For this exercise we computed the density and volume per atom of 10 crystals that contain nitrogen with WC, using SIESTA 5.4.2, and collected the results in the following table. Keep in mind that the mean atomic mass needs no calculation at all: the formula alone determines it.

<table>
<tr><th>crystal</th><th>structure</th><th>density (g/cm³)</th><th>mean atomic mass (u)</th><th>volume per atom (Å³)</th></tr>
<tr><td>SiC2N4</td><td>Pn-3m</td><td>1.18</td><td>15</td><td>21.8</td></tr>
<tr><td>Al2PN</td><td>P3m1</td><td>2.70</td><td>25</td><td>15.2</td></tr>
<tr><td>AlGaPN</td><td>Pmn2_1</td><td>3.82</td><td>35</td><td>15.4</td></tr>
<tr><td>AlIn3P3N</td><td>P3m1</td><td>4.55</td><td>60</td><td>21.8</td></tr>
<tr><td>Al2In2As3N</td><td>Pm</td><td>5.04</td><td>65</td><td>21.5</td></tr>
<tr><td>YIn2N3</td><td>P-3m1</td><td>7.48</td><td>60</td><td>13.3</td></tr>
<tr><td>LuYN2</td><td>P-3m1</td><td>8.82</td><td>73</td><td>13.7</td></tr>
<tr><td>NbMo3N4</td><td>Pm-3m</td><td>8.88</td><td>55</td><td>10.2</td></tr>
<tr><td>ZrHfCN</td><td>Pm</td><td>10.08</td><td>74</td><td>12.2</td></tr>
<tr><td>TaWN2</td><td>Pmm2</td><td>15.62</td><td>98</td><td>10.4</td></tr>
</table>

On the whole, the density falls as the volume per atom rises: where the volume per atom is larger, the density is usually lower. Contrary to this tendency, AlIn3P3N has a larger volume per atom than Al2PN (21.8 Å³ against 15.2 Å³), while its density is higher (4.55 g/cm³ against 2.70 g/cm³). Although AlIn3P3N has the larger volume per atom, it is the denser of the two, because its atoms are heavier on average: 60 u against 25 u for Al2PN. Since density is the mean atomic mass divided by the volume per atom, this difference in mass accounts for the result. NbMo3N4 and TaWN2 have nearly equal volumes per atom, 10.2 Å³ and 10.4 Å³, yet quite different densities, 8.88 g/cm³ and 15.62 g/cm³.